# Results for films that contain tin: surface energy, density of states near the Fermi level and mean nearest-neighbour distance

The table below lists the surface energy, density of states near the Fermi level and mean nearest-neighbour distance of 16 films that contain tin, all calculated with PBEsol in the unnamed code.

| crystal | crystal structure | film | surface energy (J/m²) | DOS within 0.2 eV of the Fermi level (states/eV per atom) | mean nearest-neighbour distance (Å) |
|---|---|---|---|---|---|
| CoCuSn4(101) | P4/mmm | 3.6 Å | 0.7 | 0.8 | 2.6066 |
| Cu3Sn(001) | Pmmn | 9.6 Å | 1.0 | 0.4 | 2.5617 |
| Ti3Sn(10-11) | P6_3/mmc | 10.3 Å | 2.1 | 1.4 | 2.7362 |
| CuAu5Sn6(10-10) | P-3m1 | 11.2 Å | 0.8 | 0.5 | 2.7188 |
| CoAgSn2(100) | Pmn2_1 | 7.8 Å | 0.7 | 0.7 | 2.5636 |
| PdPtSn8(100) | C222 | 6.4 Å | 0.6 | 0.3 | 2.7401 |
| Ni3Sn2(100) | Pnma | 14.1 Å | 1.6 | 0.7 | 2.5080 |
| Si2GeSnC2(100) | Imm2 | 9.3 Å | 1.7 | 0.2 | 2.0094 |
| Cu2SnTe3(010) | Imm2 | 12.9 Å | 0.3 | 0.1 | 2.5525 |
| RuSn2(100) | I4/mcm | 6.4 Å | 1.1 | 0.4 | 2.6443 |
| CoRu2Sn(110) | Heusler | 4.3 Å | 1.7 | 1.6 | 2.4841 |
| PtSn4(001) | Ccce | 9.6 Å | 0.8 | 0.5 | 2.6849 |
| VCo2Sn(110) | Heusler | 8.4 Å | 1.6 | 0.9 | 2.3846 |
| SnTeSe(11-20) | P3m1 | 4.1 Å | 0.4 | 0.7 | 2.7426 |
| Cu3AuSn4(010) | C2/m | 10.5 Å | 0.9 | 0.4 | 2.5777 |
| Nb4Sn3(101) | I4/mmm | 10.6 Å | 2.0 | 0.8 | 2.7986 |

We find no clear relation between the surface energy and the mean nearest-neighbour distance in this table.